# A look at mean nearest-neighbour distance and lattice parameter c in crystals of space group Pmm2 that contain sulfur

Collected below are 14 crystals of space group Pmm2 that contain sulfur and their mean nearest-neighbour distance and lattice parameter c, each value the result of a PET-OMat-S+D3(BJ) calculation in UPET 0.3.1.

| crystal | mean nearest-neighbour distance (Å) | c (Å) |
|---|---|---|
| Cd4Te3S | 2.69 | 6.3240 |
| Cd4Se3S | 2.60 | 6.0512 |
| ZnCd3Se2S2 | 2.48 | 5.8892 |
| W3MoS8 | 2.40 | 5.4616 |
| Cd2Hg2Te2SeS | 2.67 | 6.2437 |
| W2SeS3 | 2.43 | 5.5069 |
| Mo2SeS3 | 2.42 | 5.5006 |
| W2Se3S | 2.49 | 5.6189 |
| W3MoSe4S4 | 2.47 | 5.5621 |
| ZnHgTeS | 2.50 | 6.0361 |
| ZnCd3S4 | 2.44 | 5.7551 |
| Zn3CdS4 | 2.36 | 5.5085 |
| Cd4Te2SeS | 2.65 | 6.2348 |
| YAgTeS | 2.66 | 4.4609 |

Cd4Te3S tops the list for mean nearest-neighbour distance with 2.69 Å, while Zn3CdS4 comes last with 2.36 Å. As a rule, lattice parameter c and mean nearest-neighbour distance rise together in this table. Not every pair fits. With a lattice parameter c of 5.7551 Å, ZnCd3S4 is ahead of YAgTeS at 4.4609 Å, but its mean nearest-neighbour distance of 2.44 Å is smaller than the 2.66 Å of YAgTeS. Some of these crystals exist only on paper, and calculations of this kind cannot show which of them can be made.